Below are effective hole mass, minimum direct gap and effective electron mass for 8 crystals of space group P-4m2. The values come from LDA calculations run in GPAW. These calculations used structures already relaxed with PBEsol. No calculation went into the mean atomic mass. It is taken from the formula.

| crystal | hole mass (mₑ) | minimum direct gap (eV) | electron mass (mₑ) | mean atomic mass (u) |
|---|---|---|---|---|
| InAlSb2 | 0.06 | 0.35 | 0.03 | 96.33 |
| Al2Ga3InP6 | 0.25 | 1.32 | 0.34 | 46.98 |
| MgCdTe2 | 0.25 | 1.27 | 0.11 | 97.98 |
| B2PN | 0.26 | 0.38 | 0.25 | 16.65 |
| InAlN2 | 0.35 | 1.16 | 0.16 | 42.45 |
| ZnBeS2 | 0.42 | 3.18 | 0.38 | 34.63 |
| RbTiCuN2 | 1.38 | 1.22 | 0.43 | 44.98 |
| ScAlN2 | 1.85 | 2.81 | 0.62 | 24.99 |

Sorting by minimum direct gap brings out a trend. A larger minimum direct gap generally means a larger effective electron mass. Against the trend, Al2Ga3InP6 has a larger minimum direct gap than RbTiCuN2, 1.32 eV against 1.22 eV, and an effective electron mass that is smaller, 0.34 mₑ against 0.43 mₑ.